Listed here are 19 films with (11-20) faces together with their minimum direct gap, ionisation energy and surface energy, each value having been calculated at the r2SCAN level in VASP 6.6.1.

```
crystal,crystal structure,film,minimum direct gap (eV),ionisation energy (eV),surface energy (J/m²)
ScAlO3(11-20),R3c,7.6 Å,4.27,6.836,1.701
Zn2SeS(11-20),P3m1,3.9 Å,3.45,6.393,0.348
Cd2SeS(11-20),P3m1,8.4 Å,2.14,6.247,0.351
BeCdHgSe3(11-20),P3m1,4.1 Å,2.36,6.183,0.151
YTeCl(11-20),P6_3mc,4.2 Å,2.30,5.927,0.357
InP(11-20),wurtzite,6.2 Å,1.83,5.696,0.696
CdTe(11-20),wurtzite,9.2 Å,2.07,5.687,0.234
Zn2TeSe(11-20),R3m,6.2 Å,2.24,5.674,0.352
Al2InAs3(11-20),P3m1,6.2 Å,0.85,5.506,0.764
GaAlAs2(11-20),R3m,10.1 Å,1.46,5.405,0.799
AlTlAsP(11-20),P3m1,6.2 Å,1.08,5.401,0.519
InBP2(11-20),R3m,7.3 Å,1.03,5.174,0.212
Si2Ge2SnC(11-20),P3m1,3.8 Å,0.99,5.088,0.967
Ge4SnTe4Se(11-20),R3m,4.2 Å,1.07,4.971,0.221
KBiS2(11-20),R-3m,4.2 Å,2.79,4.650,0.245
LuZnCuAs2(11-20),P3m1,6.0 Å,0.60,4.367,1.005
LiBC(11-20),P6_3/mmc,5.5 Å,1.10,4.252,2.842
KZnP(11-20),P6_3/mmc,6.1 Å,1.43,4.071,0.628
Cs2O(11-20),R-3m,4.1 Å,1.04,1.945,0.168
```

In these data the surface energy shows no consistent dependence on the minimum direct gap. For AlTlAsP(11-20) the minimum direct gap is 1.08 eV and for LiBC(11-20) it is 1.10 eV, nearly the same value, but the surface energy is 0.519 J/m² for the former and 2.842 J/m² for the latter. The extremes of the surface energy in this set are LiBC(11-20), at 2.842 J/m², and BeCdHgSe3(11-20), at 0.151 J/m², the former being the highest and the latter the lowest.